Calculated elastic constant C11, bulk modulus, minimum direct gap and Poisson's ratio of crystals of space group P-43m

The table summarizes PBEsol results from VASP for the elastic constant C11, bulk modulus, minimum direct gap and Poisson's ratio of 9 crystals of space group P-43m.

| crystal | C11 (GPa) | bulk modulus (GPa) | minimum direct gap (eV) | Poisson's ratio |
|---|---|---|---|---|
| TaCu3Te4 | 68.84 | 36.50 | 1.6 | 0.2324 |
| AlGa3P4 | 133.08 | 85.46 | 1.5 | 0.2509 |
| GaAl3As4 | 108.06 | 71.61 | 1.2 | 0.2637 |
| Li3NbS4 | 31.56 | 11.47 | 3.1 | 0.2638 |
| Cs4SeS4 | 26.14 | 14.21 | 1.6 | 0.2948 |
| K4SnTe4 | 25.84 | 13.31 | 0.9 | 0.3131 |
| LiBF4 | 72.89 | 43.20 | 9.1 | 0.3295 |
| Na3CaYTe4 | 36.48 | 27.76 | 2.5 | 0.3992 |
| Cd3PbTe4 | 44.04 | 36.74 | 1.3 | 0.4382 |

For these crystals, the minimum direct gap and the bulk modulus appear to vary independently of each other. The minimum direct gap spans from 0.9 eV for K4SnTe4 up to 9.1 eV for LiBF4.